# Films with (11-20) faces: electron affinity, ionisation energy and band gap

Here we collect the electron affinity, ionisation energy and band gap of 11 films with (11-20) faces. The values come from calculations with PBE0@PBE, run in GPAW. The crystal structures had been relaxed with PBE before these calculations.

```json
[
  {"crystal": "GaAlSb2(11-20)", "crystal structure": "P3m1", "film": "11.0 Å", "electron affinity (eV)": 3.4, "ionisation energy (eV)": 5.465, "band gap (eV)": 2.039},
  {"crystal": "SiSnC2(11-20)", "crystal structure": "P3m1", "film": "6.7 Å", "electron affinity (eV)": 3.7, "ionisation energy (eV)": 5.852, "band gap (eV)": 2.137},
  {"crystal": "GaP(11-20)", "crystal structure": "R-3m", "film": "7.8 Å", "electron affinity (eV)": 3.6, "ionisation energy (eV)": 5.847, "band gap (eV)": 2.256},
  {"crystal": "Li2ZnCdP2(11-20)", "crystal structure": "R3m", "film": "8.4 Å", "electron affinity (eV)": 2.6, "ionisation energy (eV)": 5.006, "band gap (eV)": 2.455},
  {"crystal": "CdTe(11-20)", "crystal structure": "wurtzite", "film": "11.7 Å", "electron affinity (eV)": 3.5, "ionisation energy (eV)": 6.196, "band gap (eV)": 2.719},
  {"crystal": "MgZnTe2(11-20)", "crystal structure": "P3m1", "film": "11.2 Å", "electron affinity (eV)": 3.0, "ionisation energy (eV)": 6.418, "band gap (eV)": 3.463},
  {"crystal": "Cd2TeS(11-20)", "crystal structure": "R3m", "film": "4.4 Å", "electron affinity (eV)": 3.1, "ionisation energy (eV)": 6.622, "band gap (eV)": 3.514},
  {"crystal": "MgZnSe2(11-20)", "crystal structure": "P3m1", "film": "6.2 Å", "electron affinity (eV)": 2.9, "ionisation energy (eV)": 7.037, "band gap (eV)": 4.102},
  {"crystal": "NaYS2(11-20)", "crystal structure": "R-3m", "film": "4.0 Å", "electron affinity (eV)": 1.9, "ionisation energy (eV)": 6.737, "band gap (eV)": 4.885},
  {"crystal": "SrPbCl4(11-20)", "crystal structure": "R-3m", "film": "7.5 Å", "electron affinity (eV)": 2.1, "ionisation energy (eV)": 7.653, "band gap (eV)": 5.521},
  {"crystal": "NaYF4(11-20)", "crystal structure": "R-3m", "film": "7.9 Å", "electron affinity (eV)": 0.9, "ionisation energy (eV)": 9.918, "band gap (eV)": 9.047}
]
```

The smallest band gap belongs to GaAlSb2(11-20) (2.039 eV). The largest belongs to NaYF4(11-20) (9.047 eV). In most cases, a higher ionisation energy comes with a larger band gap. SiSnC2(11-20) and Li2ZnCdP2(11-20) break the pattern. The ionisation energy is 5.852 eV for SiSnC2(11-20) and 5.006 eV for Li2ZnCdP2(11-20). The band gap is 2.137 eV for SiSnC2(11-20) and 2.455 eV for Li2ZnCdP2(11-20), so that of SiSnC2(11-20) is smaller.